### Calculated formation energy, longitudinal speed of sound and elastic constant C44 of crystals that contain carbon

The table lists the formation energy, longitudinal speed of sound and elastic constant C44 of 19 crystals that contain carbon, calculated with MACE-MPA-0 in MACE.

```
crystal    structure  formation energy (eV/atom)  longitudinal speed of sound (km/s)  C44 (GPa)
ZnSe3C          R-3c                        0.23                                 3.3       9.83
Ti2RuC      P6_3/mmc                       -0.61                                 6.0      17.25
HfHgCO          P3m1                       -0.64                                 4.0      20.87
Hf2CN4         P-3m1                       -1.18                                 5.0      25.64
TaGaC2           R3m                        0.28                                 5.2      46.89
AlCdNi6C2     P4/mmm                       -0.11                                 5.8      47.13
Hf2RuC      P6_3/mmc                       -0.64                                 4.5      51.74
Ti2Si3C5         R3m                       -0.17                                 9.2      53.86
ZrTaPC        P4/mmm                       -0.55                                 5.8      67.26
Ta2Mo2CN       I-4m2                       -0.39                                 5.0      72.45
HfV4CN4          R3m                       -1.06                                 7.1     113.94
SiC         wurtzite                       -0.27                                11.8     128.11
Hf3VCN3         I4mm                       -1.45                                 6.3     138.59
NbVC2         P4/mmm                       -0.46                                 8.9     142.58
TaVC2         P4/mmm                       -0.55                                 7.5     149.50
Hf4CN3         Pm-3m                       -1.67                                 6.3     153.41
HfTi2CN2       P-3m1                       -1.52                                 7.8     185.49
HfC        rock salt                       -1.03                                 6.7     200.57
HfNb4C5         R-3m                       -0.66                                 8.0     208.89
```

The elastic constant C44 ranges from 9.83 GPa for ZnSe3C to 208.89 GPa for HfNb4C5. As a tendency, the elastic constant C44 is higher in those crystals whose longitudinal speed of sound is higher. Compare Ti2Si3C5 and Hf4CN3: the first has the higher longitudinal speed of sound, 9.2 km/s against 6.3 km/s, but its elastic constant C44 is lower, 53.86 GPa against 153.41 GPa.